### Calculated formation energy, volume per atom and band gap for crystals of space group Cmcm that contain tin

Calculated formation energy, volume per atom and band gap are given for 10 crystals of space group Cmcm that contain tin. The calculations were done with r2SCAN in VASP. Unlike the other columns, the mean atomic mass is taken from the formula. No calculation is needed for it.

| crystal | formation energy (eV/atom) | mean atomic mass (u) | volume per atom (Å³) | band gap (eV) |
|---|---|---|---|---|
| Na9Sn4 | -0.2503 | 52.44 | 27.8 | 0.00 |
| MgSnO3 | -2.2032 | 38.20 | 10.8 | 2.78 |
| Ca3Sn2O7 | -2.6068 | 39.14 | 13.2 | 3.29 |
| CaCu2Sn2 | -0.3037 | 80.92 | 21.4 | 0.00 |
| Sr3Sn2O7 | -2.6082 | 51.02 | 14.3 | 3.10 |
| Sn2Pb3O7 | -1.5160 | 80.92 | 14.6 | 2.66 |
| BaZr2SnO6 | -3.1407 | 53.45 | 14.8 | 2.82 |
| CaSn2O5 | -2.1934 | 44.69 | 14.3 | 2.21 |
| CaSn | -0.7492 | 79.39 | 30.4 | 0.00 |
| CsSnI3 | -1.1957 | 126.46 | 45.6 | 1.94 |

On the whole, the volume per atom is larger in crystals whose mean atomic mass is higher. The trend is not without exceptions. One exception is Sn2Pb3O7 compared with Na9Sn4: Sn2Pb3O7 has the higher mean atomic mass of the two (80.92 u against 52.44 u), yet its volume per atom is smaller (14.6 Å³ against 27.8 Å³).